Below you'll find refractive index, density and volume per atom of 6 crystals that contain germanium, as calculated with PBE in VASP. Mean atomic masses are taken from the formulas rather than calculated.

```
crystal           long-wavelength refractive index  density (g/cm³)  volume per atom (Å³)  mean atomic mass (u)
Rb2GeF6 (P-3m1)                                1.4            3.893                16.948                 39.73
RbKAl2Ge2O8 (P3)                               1.6            3.283                16.324                 32.27
MgZnSiGeO6 (R3)                                1.9            4.914                 9.678                 28.64
ZrTiGe2O6 (Amm2)                               2.4            4.569                13.824                 38.03
TiGeO3 (Amm2)                                  2.5            4.424                12.648                 33.70
Ge3N4 (Fd-3m)                                  2.7            6.337                10.254                 39.13
```

The highest density in the table belongs to Ge3N4 at 6.337 g/cm³, and the lowest to RbKAl2Ge2O8 at 3.283 g/cm³. In general, a higher density goes with a smaller volume per atom in this table. Compare Rb2GeF6 with RbKAl2Ge2O8: Rb2GeF6 has the higher density, 3.893 g/cm³ against 3.283 g/cm³, while its volume per atom of 16.948 Å³ is larger than the 16.324 Å³ of RbKAl2Ge2O8. Density is mean atomic mass over volume per atom. For Rb2GeF6 the mass is 39.73 u, for RbKAl2Ge2O8 it is 32.27 u, and this gap is large enough that Rb2GeF6 is the denser crystal despite its larger volume per atom.